The table lists the band gap and effective electron mass of 10 crystals that contain copper, calculated with TASK in GPAW. Before these calculations, the structures had been relaxed with HSE06.

\begin{tabular}{lrrr}
\hline
crystal & structure & band gap (eV) & electron mass (mₑ) \\
\hline
CdCuAgSiTe4 & I-4 & 1.13 & 0.13 \\
CdCu2SnS4 & I-42m & 0.82 & 0.17 \\
GaInCu2S4 & I-42m & 1.08 & 0.20 \\
CuAgHgSiS4 & I-4 & 1.09 & 0.25 \\
Cu2HgSiTeSeS2 & Cm & 0.81 & 0.26 \\
MgCu2GeSe2S2 & C2 & 1.36 & 0.28 \\
CaCu2GeSe2S2 & C2 & 1.83 & 0.82 \\
Sc2CuAgS4 & I-4 & 1.89 & 1.07 \\
MgMnCu4Si2S8 & Pm & 2.21 & 1.41 \\
Cu2GePbSe2S2 & C2 & 1.29 & 1.48 \\
\hline
\end{tabular}

The largest and smallest values of the effective electron mass are those of Cu2GePbSe2S2 (1.48 mₑ) and CdCuAgSiTe4 (0.13 mₑ). The table shows a tendency for the band gap to rise with the effective electron mass. Although Cu2HgSiTeSeS2 has a larger effective electron mass than CdCuAgSiTe4 (0.26 mₑ and 0.13 mₑ), its band gap of 0.81 eV is smaller than the 1.13 eV of CdCuAgSiTe4. Cu2GePbSe2S2 and CaCu2GeSe2S2 also run counter to the tendency. Although Cu2GePbSe2S2 has the larger effective electron mass, at 1.48 mₑ compared with 0.82 mₑ, its band gap of 1.29 eV is smaller than the 1.83 eV of CaCu2GeSe2S2.